Using VASP, the density and formation energy were calculated at the BLYP level for 10 crystals of four elements, and the values are summarised in the following table.

| crystal | structure | density (g/cm³) | formation energy (eV/atom) |
|---|---|---|---|
| Mg4TeSe2S | Cm | 3.03 | −1.38 |
| Y3ZnTlP4 | P-43m | 3.82 | −0.98 |
| Ti3TaSi2Ge2 | Pmmm | 6.52 | −0.20 |
| TiMoCN | R3m | 6.73 | −0.73 |
| LaYCo6Sn4 | P6/mmm | 7.73 | −0.03 |
| LaYRu6Sn4 | P6/mmm | 8.55 | −0.06 |
| LaYRh6Sn4 | P6/mmm | 8.59 | −0.53 |
| ZrHfCN | P4/mmm | 9.61 | −1.41 |
| HfMoCN | R3m | 10.73 | −0.76 |
| TaNbCN | P4/mmm | 10.79 | −0.69 |

The highest formation energy in the table is that of LaYCo6Sn4 (−0.03 eV/atom), and the lowest is that of ZrHfCN (−1.41 eV/atom). We find no evident correlation between the formation energy and the density across these crystals.

As volumes from BLYP usually exceed the measured values slightly, the resulting densities are expected to be slightly low.